Computed net spin moment per atom and work function for films with (100) faces

The following table gives calculated net spin moment per atom and work function for 10 films with (100) faces. The calculations used PBEsol and were carried out in the unnamed code.

```
crystal            crystal structure                     film  net moment per atom (μB)  work function (eV)
VO2(100)                    P4_2/mnm                    4.5 Å                      0.33                 5.4
Ca3V3S2O7(100)                     –    8 Å, S at the surface                      0.07                 4.8
Ca3V3Se2O7(100)                    –   8 Å, Se at the surface                      0.07                 4.8
CoNiCu(100)                     I4mm                    4.9 Å                      0.79                 4.5
MnFe2Co3Ni(100)                    –  10 Å, Mn at the surface                      2.06                 4.3
MgMnGe(100)                   P4/nmm                    3.8 Å                      0.99                 4.1
ZrCoH3(100)                     Cmcm                    3.5 Å                      0.23                 3.7
Sr2Fe2Se2OF2(100)             I4/mmm                    8.0 Å                      0.77                 3.5
YMnSi(100)                    P4/nmm                    3.9 Å                      0.59                 3.3
Th2CoN3(100)                    Immm                    7.0 Å                      0.08                 3.3
```

The work function and the net spin moment per atom of these crystals do not follow each other in any clear way. Group the rows into the 3 crystals that contain manganese and the rest. The first group has a mean net spin moment per atom of 1.21 μB, the second a mean of 0.33 μB.